The defect formation energy and maximum shift of a host atom shown for these 11 point defects in crystals that contain scandium are calculated values, obtained with PBEsol in Quantum ESPRESSO.

| crystal | crystal structure | defect | defect formation energy (eV) | max. shift of a host atom (Å) |
|---|---|---|---|---|
| ScAlBi2O6 | R3 | Al-on-Bi antisite (site 2 of 2), cell of 30 atoms | -2.462 | 0.481 |
| ScIr2 | cubic Laves | Sc vacancy, cell of 23 atoms | 2.030 | 0.263 |
| ScAs | rock salt | F interstitial, cell of 33 atoms | -1.549 | 0.262 |
| YScN2 | P3m1 | Li interstitial, cell of 37 atoms | 1.531 | 0.238 |
| Sc2Si2O7 | C2/m | O vacancy (site 3 of 3), cell of 32 atoms | 5.960 | 0.215 |
| ScAl2N3 | Cm | Al-on-Sc antisite (site 2 of 2), cell of 36 atoms | 0.310 | 0.197 |
| ScIn2Cu3O6 | C2/m | H interstitial, cell of 37 atoms | 0.689 | 0.191 |
| ScAlCdO4 | R3m | Cd-on-Sc antisite, cell of 28 atoms | 8.088 | 0.163 |
| YSc2Al3N6 | C2/m | N vacancy (site 2 of 2), cell of 35 atoms | 3.737 | 0.148 |
| ScRu | R-3m | Sc-on-Ru antisite, +2% biaxial strain in the (111) plane, cell of 32 atoms | -0.746 | 0.141 |
| YSc2InN4 | I-4m2 | Sc-on-In antisite, cell of 32 atoms | -4.501 | 0.073 |

The largest maximum shift of a host atom in the table belongs to the Al-on-Bi antisite in ScAlBi2O6, at 0.481 Å, and the smallest maximum shift of a host atom to the Sc-on-In antisite in YSc2InN4, at 0.073 Å. There is no obvious trend linking maximum shift of a host atom to defect formation energy among these crystals.

The energies given are those of neutral defects, where atoms are exchanged with the pure elements.